For 14 crystals that contain oxygen, we calculated the maximum atomic spin moment, formation energy and band gap on the k-point mesh with PBE+U, using VASP. The results are collected in the table below. A gap below 0.1 eV counts as zero.

| crystal | structure | max. spin moment of an atom (μB) | formation energy (eV/atom) | gap on the k-point mesh (eV) |
|---|---|---|---|---|
| Rb2Gd2Ti3O10 | I4/mmm | 6.8 | −3.325 | 1.8 |
| Ba2ZrVO6 | I4/mmm | 1.0 | −3.312 | 1.0 |
| VAl2O4F | P3_2 | 1.9 | −2.941 | 2.3 |
| Sr2VMnO6 | C2/m | 3.8 | −2.726 | 0.1 |
| KV8O13 | P1 | 1.9 | −2.473 | 1.0 |
| LuMn3Cr4O12 | Im-3 | 4.0 | −2.415 | 1.6 |
| TaVSb2O8 | P-1 | 0.0 | −2.372 | 1.6 |
| Ba2CrIrO6 | Fm-3m | 2.8 | −2.331 | 0.0 |
| Ba2MnIrO6 | I4/mmm | 4.5 | −2.287 | 0.0 |
| RbTaFe2O6 | Imm2 | 4.2 | −2.263 | 2.8 |
| K2Zn2Cr2O7 | Pnn2 | 2.0 | −1.878 | 1.7 |
| RbMn2O3 | R-3m | 4.6 | −1.811 | 0.2 |
| Cs3MnO3 | P2_1/c | 3.8 | −1.645 | 1.8 |
| Tl2FeNiO4 | C2/c | 3.7 | −0.958 | 0.2 |

The formation energy and the maximum atomic spin moment vary largely independently of each other across the table. Tl2FeNiO4 has the highest formation energy in the table, at −0.958 eV/atom, and Rb2Gd2Ti3O10 has the lowest formation energy, at −3.325 eV/atom. Splitting the table, we find a mean formation energy of −2.765 eV/atom for the 5 crystals that contain vanadium and of −2.101 eV/atom for all others. Although their formation energy is nearly identical, −2.415 eV/atom for LuMn3Cr4O12 and −2.372 eV/atom for TaVSb2O8, the two differ clearly in maximum atomic spin moment, with 4.0 μB and 0.0 μB.